### Crystals that contain strontium: formation energy, volume per atom and density

The table below lists the formation energy, volume per atom and density of 14 crystals that contain strontium, calculated with PBEsol in VASP 6.6.1.

```
crystal,structure,formation energy (eV/atom),volume per atom (Å³),density (g/cm³)
Sr3GeS,P3m1,-0.8576,34.024,3.59
Sr3AsN,Pnma,-0.9645,25.791,4.53
Ba3Sr3Pb2S2,P-4m2,-1.0239,39.173,4.89
Sr3V2Br2O5,I4/mmm,-2.5619,16.357,5.11
Sr4MnCuO6,C2/m,-2.3252,14.430,5.42
Sr3Zn6Sb5As,P31m,-0.4890,25.674,5.77
BaSrO2,P-6m2,-2.6797,18.216,5.86
Ba2Sr3CdO6,Pmm2,-2.4391,17.439,5.92
Sr2ZrRuO6,P4/mmm,-2.6325,12.930,5.95
SrHgAsBr,Pmm2,-0.9204,29.313,6.27
Sr2HfTiO6,Amm2,-3.3662,12.941,6.39
Sr2ZrHfO6,Pmm2,-3.4185,13.975,6.43
Ba3SrTa2O9,P6_3/mmc,-3.0848,16.402,6.79
SrCa2Hg3,P-3m1,-0.5996,27.342,7.79
```

- On the whole, the volume per atom is larger where the formation energy is higher.
- The tendency does not hold for Sr3Zn6Sb5As and Ba3Sr3Pb2S2. The formation energy is −0.4890 eV/atom for Sr3Zn6Sb5As and −1.0239 eV/atom for Ba3Sr3Pb2S2, but the volume per atom of Sr3Zn6Sb5As, 25.674 Å³, is smaller than the 39.173 Å³ of Ba3Sr3Pb2S2.
- The same irregularity appears for Sr4MnCuO6 relative to BaSrO2. Here Sr4MnCuO6 has the higher formation energy of the two, with −2.3252 eV/atom against −2.6797 eV/atom, and yet its volume per atom is smaller, amounting to 14.430 Å³ as against 18.216 Å³ for BaSrO2.
- Among these crystals, the volume per atom is largest for Ba3Sr3Pb2S2 (39.173 Å³) and smallest for Sr2ZrRuO6 (12.930 Å³).
- The 8 crystals that contain oxygen have a mean volume per atom of 15.336 Å³, against 30.220 Å³ for the remaining crystals.